## Calculated change in volume per atom and distance to the site's neighbours of point defects in crystals that contain cadmium

The following values of change in volume per atom and distance to the site's neighbours were computed for 17 point defects in crystals that contain cadmium. All calculations were performed with PBEsol in VASP 6.6.1.

<table>
<tr><th>crystal</th><th>crystal structure</th><th>defect</th><th>change in volume (%)</th><th>mean distance to neighbours (Å)</th></tr>
<tr><td>HgCdSe2</td><td>P3m1</td><td>25% In</td><td>1.660</td><td>2.6557</td></tr>
<tr><td>Cd5Te4S</td><td>R3m</td><td>Tl-doped, cell of 30 atoms</td><td>1.544</td><td>2.8853</td></tr>
<tr><td>CdH2O2</td><td>Cm</td><td>In-doped, cell of 30 atoms</td><td>1.227</td><td>2.2187</td></tr>
<tr><td>SrInCdSb2</td><td>P3m1</td><td>25% Sn</td><td>-0.781</td><td>2.9125</td></tr>
<tr><td>CdSnSb2</td><td>I-42d</td><td>Al-doped, +0.75% biaxial strain in the (001) plane, cell of 32 atoms</td><td>0.011</td><td>2.7152</td></tr>
<tr><td>Cd6Te2Se3S</td><td>P3m1</td><td>5.56% Ga</td><td>-0.229</td><td>2.5848</td></tr>
<tr><td>AlInCdO4</td><td>R3m</td><td>25% Cl, +1.5% biaxial strain in the (0001) plane</td><td>19.259</td><td>2.5279</td></tr>
<tr><td>Zn4Cd2Te3Se3</td><td>P3m1</td><td>25% Al</td><td>-0.863</td><td>2.5037</td></tr>
<tr><td>CdTe</td><td>zinc blende</td><td>In-doped, cell of 32 atoms</td><td>1.284</td><td>2.9178</td></tr>
<tr><td>CdHgTeSe</td><td>Pmm2</td><td>25% Br</td><td>1.493</td><td>2.9662</td></tr>
<tr><td>Zn3Cd2O5</td><td>I-4m2</td><td>16.7% In</td><td>3.859</td><td>2.0940</td></tr>
<tr><td>MgCd5Se4S2</td><td>P3m1</td><td>20% Ga</td><td>-1.155</td><td>2.5311</td></tr>
<tr><td>Cd2HgS3</td><td>P3m1</td><td>25% In</td><td>2.737</td><td>2.5815</td></tr>
<tr><td>Zn2CdO3</td><td>P6_3mc</td><td>N-doped, cell of 36 atoms</td><td>-0.120</td><td>1.9509</td></tr>
<tr><td>Cd3HgTe3S</td><td>P3m1</td><td>16.7% P</td><td>-4.267</td><td>2.5587</td></tr>
<tr><td>CdO</td><td>Cmc2_1</td><td>6.25% In, +1% biaxial strain in the (11-20) plane</td><td>-0.043</td><td>2.0892</td></tr>
<tr><td>CdHgTeS</td><td>Cm</td><td>12.5% Ga, +1.5% biaxial strain in the (11-20) plane</td><td>-0.097</td><td>2.4953</td></tr>
</table>

When the distance to the site's neighbours is compared with the change in volume per atom, no consistent pattern is found for these crystals. Although the distance to the site's neighbours is almost equal for AlInCdO4 with 25% Cl (2.5279 Å) and MgCd5Se4S2 with 20% Ga (2.5311 Å), a clear difference in change in volume per atom is found, 19.259 % compared with -1.155 %. Of the crystals listed, CdHgTeSe with 25% Br has the largest distance to the site's neighbours (2.9662 Å), while N-doped Zn2CdO3 has the smallest distance to the site's neighbours (1.9509 Å).